Using Quantum ESPRESSO and PBEsol, we calculated the density of states near the Fermi level, mean nearest-neighbour distance and formation energy of 12 crystals that contain ruthenium, and the table that follows lists them for each crystal.

| crystal | structure | DOS within 0.2 eV of the Fermi level (states/eV per atom) | mean nearest-neighbour distance (Å) | formation energy (eV/atom) |
|---|---|---|---|---|
| Al3CuRu2 | P4/mmm | 0.37 | 2.5411 | -0.5594 |
| Sr2ZrRuO6 | I4/m | 0.26 | 2.1090 | -2.6416 |
| V2MnRu | P4/mmm | 0.80 | 2.4878 | -0.2994 |
| IrRuWMo | Pmmm | 0.76 | 2.7328 | -0.1416 |
| TiNb2Ru3 | P4/mmm | 0.95 | 2.6744 | -0.3733 |
| NbRu | CsCl type | 1.53 | 2.7167 | -0.1502 |
| RuO2 | I4_1/amd | 0.67 | 1.9606 | -0.9154 |
| CaRu2PbO6 | I-42m | 0.68 | 2.0695 | -1.4450 |
| RuRe | R-3m | 0.98 | 2.7045 | 0.0499 |
| IrRu5 | P-6m2 | 0.80 | 2.6252 | -0.0204 |
| La2GaRuO6 | P4/mmm | 0.33 | 2.0984 | -2.3973 |
| NiIr2Ru | P3m1 | 1.19 | 2.5633 | 0.0726 |

On the whole, the formation energy rises along with the mean nearest-neighbour distance: where the mean nearest-neighbour distance is larger, the formation energy is usually higher too. You can see an exception in NbRu and NiIr2Ru: NbRu has the larger mean nearest-neighbour distance of the two, 2.7167 Å compared with 2.5633 Å, and still its formation energy (-0.1502 eV/atom) is lower than that of NiIr2Ru (0.0726 eV/atom). As for the mean nearest-neighbour distance, the two ends of the range are marked by IrRuWMo with 2.7328 Å and by RuO2 with 1.9606 Å.